**Computed density and volume per atom for crystals that contain gallium**

The table below lists the density and volume per atom of 12 crystals that contain gallium. I calculated all values with PBEsol in VASP.

| crystal | structure | density (g/cm³) | volume per atom (Å³) |
|---|---|---|---|
| GaTl5Bi6 | I4/mmm | 11.19 | 29.007 |
| GaIn2 | Cmcm | 7.19 | 23.043 |
| Ti3Ga2Ni3B | Amm2 | 6.88 | 12.598 |
| CrGa4 | Im-3m | 6.32 | 17.379 |
| Ga8AsN7 | P3m1 | 6.07 | 12.502 |
| Ga7BN8 | Pm | 6.02 | 10.533 |
| Zn2GaSi | Heusler | 5.97 | 15.898 |
| Al3Ga2In3N8 | Pm | 5.65 | 12.434 |
| Ga6As3PN2 | P1 | 5.49 | 17.688 |
| SrGaSnH | P3m1 | 5.40 | 21.282 |
| AlGaSbAs | P3m1 | 4.73 | 25.738 |
| AlGaP2O8 | C2 | 2.69 | 14.730 |

- Knowing the density of a crystal in this table tells me little about its volume per atom.
- Density follows from two numbers: the mean atomic mass and the volume per atom. Taking u and Å³ as units, the factor 1.6605 converts the ratio to g/cm³.
- In this table GaTl5Bi6 has the largest volume per atom, 29.007 Å³, and Ga7BN8 the smallest, 10.533 Å³.
- Of the crystals in the table, 4 contain nitrogen. Their mean volume per atom is 13.289 Å³, against 19.959 Å³ for the remaining ones.